### Results for films that contain nitrogen: mean nearest-neighbour distance and surface energy

The table below holds the mean nearest-neighbour distance and surface energy of 13 films that contain nitrogen, obtained from SevenNet-l3i5 calculations performed in SevenNet 0.13.0.

```
crystal,crystal structure,film,mean nearest-neighbour distance (Å),surface energy (J/m²)
Hf4CN(010),Cmmm,3.8 Å,2.1934,1.418
Hf2SN2(11-20),P6_3/mmc,3.6 Å,2.1205,1.162
ZrHf2CN2(10-10),P-3m1,5.6 Å,2.0992,2.564
NbMoN2(11-20),P-6m2,7.3 Å,2.0814,1.291
Ta3CN2(010),Cm,4.4 Å,2.0763,2.794
LaTaN2F2(110),Cmc2_1,3.7 Å,2.0442,0.194
TaNbN2(100),Imm2,4.3 Å,2.0296,3.263
ScAl2N3(0001),P-3m1,12.7 Å,1.9960,0.561
AlGaInN3(100),P2_1,9.8 Å,1.9384,1.417
NbNO(001),P2_1/c,7.6 Å,1.9349,1.093
TiSiN2(11-20),R-3m,8.3 Å,1.9290,2.174
SiGeN2O(100),P2_1,19.1 Å,1.6978,1.663
BN(11-20),wurtzite,6.4 Å,1.4975,2.020
```

No consistent trend connects the surface energy with the mean nearest-neighbour distance here. Crystals that contain carbon, 3 in number, average 2.259 J/m² in surface energy, while the rest average 1.484 J/m². Among these crystals, the surface energy of TaNbN2(100) is highest, at 3.263 J/m². That of LaTaN2F2(110) is lowest, at 0.194 J/m².